Calculated c-axis product of resistivity and mean free path and lattice parameter a of crystals of space group R-3m that contain phosphorus

We calculate c-axis product of resistivity and mean free path and lattice parameter a for 9 crystals of space group R-3m that contain phosphorus with PBEsol, using the unnamed code, and list them below.

| crystal | c-axis product of resistivity and mean free path (×10⁻¹⁶ Ω m²) | a (Å) |
|---|---|---|
| Mg2Ni3P | 6.0 | 4.92 |
| In2AsP | 9.5 | 3.91 |
| Hf2PC | 28.0 | 3.41 |
| Al2AsP | 16.3 | 3.61 |
| Al2PN | 19.5 | 3.14 |
| Ga2SbP | 9.6 | 3.67 |
| GaInP2 | 8.8 | 3.73 |
| AlInP2 | 9.5 | 3.72 |
| Ga2AsP | 8.5 | 3.64 |

At the top in c-axis product of resistivity and mean free path stands Hf2PC with 28.0 ×10⁻¹⁶ Ω m², at the bottom Mg2Ni3P with 6.0 ×10⁻¹⁶ Ω m². Sorting by c-axis product of resistivity and mean free path roughly reverses the order by lattice parameter a: the larger the c-axis product of resistivity and mean free path, the smaller the lattice parameter a, on the whole. Compare In2AsP with Ga2AsP: the c-axis product of resistivity and mean free path of In2AsP is larger at 9.5 ×10⁻¹⁶ Ω m² (against 8.5 ×10⁻¹⁶ Ω m²), but its lattice parameter a of 3.91 Å is larger than the 3.64 Å of Ga2AsP. Going down the group, the c-axis product of resistivity and mean free path does not change in one direction: Al2AsP 16.3 ×10⁻¹⁶ Ω m², Ga2AsP 8.5 ×10⁻¹⁶ Ω m², In2AsP 9.5 ×10⁻¹⁶ Ω m².